### Worked example: transverse speed of sound, bulk modulus, effective electron mass and Poisson's ratio of crystals that contain silicon

We start from a table of 13 crystals that contain silicon. The columns give the transverse speed of sound, bulk modulus, effective electron mass and Poisson's ratio, which were obtained from PBEsol calculations run in VASP 6.6.1.

| crystal | structure | transverse speed of sound (km/s) | bulk modulus (GPa) | electron mass (mₑ) | Poisson's ratio |
|---|---|---|---|---|---|
| BaSr2Al3Si3H3 | R3 | 3.48 | 54 | 0.26 | 0.191 |
| V4Co4Si3Ge | P-43m | 4.13 | 206 | 0.35 | 0.277 |
| V4Co4SiGe3 | P-43m | 3.73 | 199 | 0.38 | 0.286 |
| Ti2SiSnO8 | Pmmm | 4.72 | 227 | 0.77 | 0.289 |
| Mg2SiPbP4 | I-4 | 2.71 | 63 | 0.34 | 0.315 |
| HfSiSn2O8 | Cmmm | 3.93 | 219 | 0.29 | 0.284 |
| Nb4Co4Si3Ge | P-43m | 3.93 | 207 | 0.22 | 0.270 |
| SiC | wurtzite | 7.58 | 222 | 0.35 | 0.174 |
| BaSiO3 | Amm2 | 3.20 | 96 | 0.43 | 0.259 |
| BaAlSiH | P3m1 | 3.23 | 53 | 0.27 | 0.193 |
| MgSiS3 | R-3 | 4.01 | 85 | 0.49 | 0.276 |
| SiGe2SnO8 | C2 | 2.25 | 14 | 0.53 | 0.032 |
| Sc2AlInSi4O14 | C2 | 3.85 | 165 | 0.69 | 0.345 |

The highest bulk modulus in the table belongs to Ti2SiSnO8 (227 GPa). The lowest belongs to SiGe2SnO8 (14 GPa). As a rule, transverse speed of sound and bulk modulus move together in this table. A higher transverse speed of sound tends to come with a higher bulk modulus, though not in every case. A departure from this is found for MgSiS3 and V4Co4SiGe3. Although the transverse speed of sound of MgSiS3 is higher (4.01 km/s versus 3.73 km/s), its bulk modulus is lower (85 GPa versus 199 GPa). Here is one more exception to the tendency. Compare BaSr2Al3Si3H3 (transverse speed of sound: 3.48 km/s, bulk modulus: 54 GPa) with BaSiO3 (transverse speed of sound: 3.20 km/s, bulk modulus: 96 GPa). Of the two, BaSr2Al3Si3H3 has the higher transverse speed of sound, but its bulk modulus is lower. Splitting the table helps here. The 3 crystals that contain barium average 68 GPa in bulk modulus, while the rest average 161 GPa.